Crystals of four elements: calculated effective electron mass, effective hole mass and mean nearest-neighbour distance

For 12 crystals of four elements, the effective electron mass, effective hole mass and mean nearest-neighbour distance were calculated with PBE. The program used was VASP. The table below shows the results. The column with the mean atomic mass was not calculated. It is obtained from the formula of each crystal.

```
crystal      structure  mean atomic mass (u)  electron mass (mₑ)  hole mass (mₑ)  mean nearest-neighbour distance (Å)
YAlGa2N4          Cmm2                    39               0.218             1.4                                1.976
Hf4Ni4SiGe3      P-43m                   100               0.626             0.5                                2.519
Mg2Cd2Te3Se       Pmm2                    92               0.123             0.3                                2.732
Mg2C2S3O3           C2                    22               2.009             3.7                                1.557
Mg2GaIn3O8        R-3m                    42               0.252             1.4                                2.065
KNa2PS4          I-42m                    31               0.775             1.7                                2.411
KSiSn2P3        Pmc2_1                    57               0.463             2.1                                2.580
Al2GaIn3N6        P31m                    46               0.112             0.3                                1.976
K2La2Sn3O10     I4/mmm                    51               0.318             2.7                                2.168
BeCd2TeSe2        P3m1                    87               0.100             0.2                                2.494
Cs2Pb2Cl5F        Amm2                    88               0.325             0.3                                2.893
Ca2TiSnO6         Amm2                    34               1.125             1.5                                2.009
```

When the crystals are compared by mean atomic mass, those with a higher mean atomic mass mostly also have a larger mean nearest-neighbour distance. The tendency does not hold for Al2GaIn3N6 and KNa2PS4. For Al2GaIn3N6, the mean atomic mass is 46 u and the mean nearest-neighbour distance is 1.976 Å. For KNa2PS4, they are 31 u and 2.411 Å. So Al2GaIn3N6 has the higher mean atomic mass but the smaller mean nearest-neighbour distance.

Hf4Ni4SiGe3 and Cs2Pb2Cl5F break the tendency too. The mean atomic mass of Hf4Ni4SiGe3 is higher, at 100 u compared with 88 u for Cs2Pb2Cl5F, but its mean nearest-neighbour distance is smaller, at 2.519 Å compared with 2.893 Å. The largest mean nearest-neighbour distance in the table belongs to Cs2Pb2Cl5F (2.893 Å), and the smallest to Mg2C2S3O3 (1.557 Å).